## A data brief on films that contain arsenic: mean nearest-neighbour distance, minimum direct gap and ionisation energy

Listed here are 12 films that contain arsenic together with their mean nearest-neighbour distance, minimum direct gap and ionisation energy. The values come from r2SCAN calculations run in VASP.

```json
[
  {"crystal": "KAsF6(11-20)", "crystal structure": "R-3", "film": "7.4 Å", "mean nearest-neighbour distance (Å)": 1.868, "minimum direct gap (eV)": 6.5, "ionisation energy (eV)": 10.1},
  {"crystal": "YAsO4(110)", "crystal structure": "I4_1/amd", "film": "10.0 Å", "mean nearest-neighbour distance (Å)": 1.794, "minimum direct gap (eV)": 4.3, "ionisation energy (eV)": 7.9},
  {"crystal": "Ga2AsP(11-20)", "crystal structure": "R3m", "film": "3.9 Å", "mean nearest-neighbour distance (Å)": 2.318, "minimum direct gap (eV)": 2.3, "ionisation energy (eV)": 5.6},
  {"crystal": "Ga3As2P(010)", "crystal structure": "Imm2", "film": "17.8 Å", "mean nearest-neighbour distance (Å)": 2.387, "minimum direct gap (eV)": 1.6, "ionisation energy (eV)": 5.2},
  {"crystal": "AlInAs2(11-20)", "crystal structure": "P3m1", "film": "12.4 Å", "mean nearest-neighbour distance (Å)": 2.489, "minimum direct gap (eV)": 1.5, "ionisation energy (eV)": 5.3},
  {"crystal": "Al2InSbAs2(100)", "crystal structure": "Imm2", "film": "10.5 Å", "mean nearest-neighbour distance (Å)": 2.514, "minimum direct gap (eV)": 1.2, "ionisation energy (eV)": 5.1},
  {"crystal": "GaInAsN(11-20)", "crystal structure": "P3m1", "film": "5.6 Å", "mean nearest-neighbour distance (Å)": 2.074, "minimum direct gap (eV)": 1.0, "ionisation energy (eV)": 5.3},
  {"crystal": "B5SbAs4(11-20)", "crystal structure": "R3m", "film": "6.9 Å", "mean nearest-neighbour distance (Å)": 2.049, "minimum direct gap (eV)": 1.0, "ionisation energy (eV)": 5.3},
  {"crystal": "GaIn2SbAs2(010)", "crystal structure": "Imm2", "film": "6.4 Å", "mean nearest-neighbour distance (Å)": 2.569, "minimum direct gap (eV)": 1.0, "ionisation energy (eV)": 4.7},
  {"crystal": "In3SbAsP(100)", "crystal structure": "Imm2", "film": "10.9 Å", "mean nearest-neighbour distance (Å)": 2.627, "minimum direct gap (eV)": 0.8, "ionisation energy (eV)": 4.9},
  {"crystal": "CaAgAs(11-20)", "crystal structure": "P6_3/mmc", "film": "4.4 Å", "mean nearest-neighbour distance (Å)": 2.731, "minimum direct gap (eV)": 0.7, "ionisation energy (eV)": 4.1},
  {"crystal": "InAs(001)", "crystal structure": "Pa-3", "film": "11.3 Å", "mean nearest-neighbour distance (Å)": 2.600, "minimum direct gap (eV)": 0.6, "ionisation energy (eV)": 5.0}
]
```

Of all entries, InAs(001) shows the smallest minimum direct gap, 0.6 eV, while KAsF6(11-20) shows the largest, 6.5 eV. Crystals with a higher ionisation energy tend to have a larger minimum direct gap as well. One exception is GaInAsN(11-20). Its ionisation energy of 5.3 eV is higher than the 5.2 eV of Ga3As2P(010), but its minimum direct gap, 1.0 eV, is smaller than that of Ga3As2P(010), 1.6 eV. The same kind of exception appears for B5SbAs4(11-20) and Al2InSbAs2(100). Of the two, B5SbAs4(11-20) has the higher ionisation energy, 5.3 eV against 5.1 eV, but its minimum direct gap is smaller: 1.0 eV against 1.2 eV for Al2InSbAs2(100). Of the crystals listed, 6 contain indium. Their mean minimum direct gap is 1.0 eV, compared with 2.7 eV for the others.